## Calculated minimum direct gaps of crystals of space group P3_121

This table holds calculated minimum direct gaps for 7 crystals of space group P3_121. The method is r2SCAN, and the program is GPAW 26.7.0. Structural relaxation used a different method, PBE. The mean atomic mass is not a calculated result. It follows from the formula.

| crystal | mean atomic mass (u) | minimum direct gap (eV) |
|---|---|---|
| HgTe | 164 | 1.0 |
| Te | 128 | 0.4 |
| CdTe | 120 | 0.6 |
| SnO2 | 50 | 2.4 |
| GeO2 | 35 | 3.9 |
| TiO2 | 27 | 3.9 |
| SiO2 | 20 | 6.7 |

The minimum direct gap is largest for SiO2, at 6.7 eV, and smallest for Te, at 0.4 eV. As mean atomic mass rises, minimum direct gap mostly falls. Compare HgTe with Te. With 164 u, HgTe has the higher mean atomic mass (against 128 u), yet its minimum direct gap of 1.0 eV is larger than the 0.4 eV of Te. Minimum direct gap falls at each step down the group: SiO2 6.7 eV, GeO2 3.9 eV, SnO2 2.4 eV.